This table contains 7 crystals of space group P4/mmm with their minimum direct gaps, calculated with MS2 in VASP. The calculations use structures previously relaxed with r2SCAN. Unlike the other columns, mean atomic mass does not come from the calculations but from the formula. Calculations like these do not establish that every listed crystal can be made. Some are known only on paper.

| crystal | minimum direct gap (eV) | mean atomic mass (u) |
|---|---|---|
| Sc3GaN4 | 0.57 | 32.58 |
| Ca2ScSbO6 | 2.06 | 34.29 |
| BaCaTi2O6 | 2.27 | 36.91 |
| BaCaZr2O6 | 3.61 | 45.59 |
| Sr2ZrHfO6 | 4.11 | 54.09 |
| Ba2ZrSnO6 | 3.05 | 58.06 |
| BaCaHf2O6 | 3.95 | 63.04 |

The largest value of minimum direct gap belongs to Sr2ZrHfO6 (4.11 eV), the smallest to Sc3GaN4 (0.57 eV). A higher mean atomic mass mostly goes with a larger minimum direct gap. The tendency does not hold for Ba2ZrSnO6 compared with BaCaZr2O6. Although Ba2ZrSnO6 has the higher mean atomic mass (58.06 u, against 45.59 u for BaCaZr2O6), its minimum direct gap of 3.05 eV is smaller than the 3.61 eV of BaCaZr2O6. Series with one element changing down a group: BaCaTi2O6 2.27 eV, BaCaZr2O6 3.61 eV, BaCaHf2O6 3.95 eV. Minimum direct gap rises monotonically. Crystals that contain zirconium (3 entries) have a mean minimum direct gap of 3.59 eV, the others one of 2.21 eV.